The table below lists the net spin moments per atom of 12 crystals that contain manganese, calculated with PBE in Quantum ESPRESSO. We did not relax the structures again. They had been relaxed earlier with LDA. The mean atomic mass needed no calculation beyond the formula.

| crystal | mean atomic mass (u) | net moment per atom (μB) |
|---|---|---|
| VMnO4 (Cmmm) | 28.3 | 0.5 |
| MnAuC2O6 (R-3) | 37.2 | 0.4 |
| Sr2TiMnO6 (Fm-3m) | 37.4 | 0.3 |
| MnZn3Be3Co (P-4m2) | 42.1 | 0.3 |
| HfTiMn2O6 (R3) | 43.2 | 0.0 |
| La2MnAlO6 (P4/mmm) | 45.6 | 0.3 |
| Mn6ZnAgN2 (P4/mmm) | 53.1 | 1.0 |
| MnZn2Ni (P4/mmm) | 61.1 | 0.7 |
| Mn6ZnAuN2 (P4/mmm) | 62.0 | 1.0 |
| MnSe (rock salt) | 67.0 | 2.1 |
| La2Mn3AuSi4 (P-4m2) | 75.2 | 0.6 |
| MnTe (NiAs type) | 91.3 | 1.0 |

On the whole, the net spin moment per atom tended to be larger where the mean atomic mass was higher. Comparing HfTiMn2O6 with VMnO4 gave an exception. HfTiMn2O6 had a higher mean atomic mass, 43.2 u against 28.3 u, and still a net spin moment per atom that was smaller, 0.0 μB against 0.5 μB. The mean net spin moment per atom was 0.3 μB among the 5 crystals that contain oxygen and 1.0 μB among the rest.